Band gaps in crystals with the antifluorite structure

Below you find the band gaps of 7 crystals with the antifluorite structure. None of these values were measured. They were calculated with LDA in PySCF. Keep in mind how the structures were prepared. They were relaxed earlier with PBEsol. Note the mean atomic mass in the table. It depends only on the formula and is not a calculation result.

| crystal | band gap (eV) | mean atomic mass (u) |
|---|---|---|
| Si2Sn | 0.00 | 58 |
| Rb2Se | 1.57 | 83 |
| Rb2Te | 1.71 | 100 |
| Rb2S | 1.78 | 68 |
| Li2Te | 2.94 | 47 |
| Li2Se | 3.23 | 31 |
| Li2O | 5.06 | 10 |

Which crystal has the largest band gap? The answer is Li2O, with 5.06 eV. The smallest band gap is found for Si2Sn, with 0.00 eV. The mean atomic mass and the band gap tend to move in opposite directions. Where the mean atomic mass is higher, the band gap is usually smaller. A few crystals may not follow this. Here is one exception. The mean atomic mass of Rb2Te is 100 u, and that of Si2Sn is 58 u. So Rb2Te has the higher mean atomic mass. But the band gap of Rb2Te is larger: 1.71 eV, compared with 0.00 eV for Si2Sn. Follow the band gap along Rb2S 1.78 eV, Rb2Se 1.57 eV, Rb2Te 1.71 eV. It does not move steadily in one direction as the element moves down its group.

The method LDA usually underestimates band gaps. That is, its band gaps are usually smaller than measured ones.